Mean nearest-neighbour distance and maximum zone-centre phonon frequency without LO shift in a set of crystals of two elements

Listed below are 8 crystals of two elements together with their mean nearest-neighbour distance and maximum zone-centre phonon frequency without LO shift, as obtained from calculations with CHGNet 0.3.0 in the chgnet package. The mean atomic mass is obtained from the formula of each compound and is therefore not an outcome of the calculations.

```
crystal              mean nearest-neighbour distance (Å)  max. phonon at Γ, no LO shift (cm⁻¹)  mean atomic mass (u)
Al3Co (Cu3Au type)                                 2.687                                 350.5                  35.0
SnO2 (P6_222)                                      1.956                                 824.6                  50.2
TiO2 (P4_2/nmc)                                    1.881                                 660.5                  26.6
In2Se3 (Imm2)                                      2.606                                 157.5                  93.3
ZrO2 (P4_2/mnm)                                    2.130                                 729.3                  41.1
HfCo2 (cubic Laves)                                2.567                                 152.1                  98.8
Pt2Rh (CdI2 type)                                  2.760                                 152.9                 164.4
MnSi2 (I4/mcm)                                     2.410                                 249.9                  37.0
```

Crystals with a larger mean nearest-neighbour distance tend to have a lower maximum zone-centre phonon frequency without LO shift, although the relation is not strict. The trend does not hold for all pairs. The mean nearest-neighbour distance of Al3Co is larger than that of HfCo2 (2.687 Å against 2.567 Å), but its maximum zone-centre phonon frequency without LO shift is higher (350.5 cm⁻¹ against 152.1 cm⁻¹).